# Longitudinal speed of sound, mean nearest-neighbour distance and estimated Vickers hardness of crystals of space group P3m1

The table below gives calculated values of the longitudinal speed of sound, mean nearest-neighbour distance and estimated Vickers hardness for 6 crystals of space group P3m1. All calculations used PET-OMAD-S as implemented in UPET 0.3.1.

| crystal | longitudinal speed of sound (km/s) | mean nearest-neighbour distance (Å) | estimated Vickers hardness (GPa) |
|---|---|---|---|
| AlIn2N3 | 6.2 | 2.03 | 9 |
| Si2Ge3C | 6.0 | 2.16 | 8 |
| AlIn2P3 | 5.3 | 2.45 | 5 |
| Al2SbAs | 4.9 | 2.52 | 4 |
| AlIn2As3 | 4.3 | 2.54 | 4 |
| AlIn2Sb3 | 3.8 | 2.74 | 4 |

Across the table, estimated Vickers hardness and longitudinal speed of sound broadly rise together.